# Point defects in crystals that contain aluminium: outward shift of the neighbours and defect formation energy

The 7 point defects in crystals that contain aluminium in the table are listed with their outward shift of the neighbours and defect formation energy. These were obtained from calculations with PBEsol in VASP 6.6.1.

```
crystal     crystal structure                                                                         defect  mean outward shift of neighbours (Å)  defect formation energy (eV)
Al2GaIn2P5              I-4m2                                     P vacancy (next to 4 Al), cell of 29 atoms                                 −0.20                         4.159
Al3InN4                 Pm-3m                                            Al-on-In antisite, cell of 32 atoms                                 −0.12                        −5.056
AlInPt           half-Heusler                                                   Pt vacancy, cell of 23 atoms                                 −0.06                         2.189
Ti4Nb3Al9              P4/mmm                                     Nb vacancy (site 1 of 2), cell of 31 atoms                                 −0.02                         1.649
AlGaCu2O4               P-3m1  Cu-on-Ga antisite, −1.2% biaxial strain in the (0001) plane, cell of 32 atoms                                  0.03                         3.418
Al3Pt2                  P-3m1                                            Al-on-Pt antisite, cell of 30 atoms                                  0.06                         0.319
AlGa2N3                  P3m1                                     Ga vacancy (site 4 of 4), cell of 47 atoms                                  0.18                         7.408
```

Between the defect formation energy and the outward shift of the neighbours there is no clear relation in this data. The highest defect formation energy belongs to the Ga vacancy in AlGa2N3 (7.408 eV), the lowest defect formation energy to the Al-on-In antisite in Al3InN4 (−5.056 eV). All defects are taken as neutral. Their energies are given for exchange of atoms with the pure elements.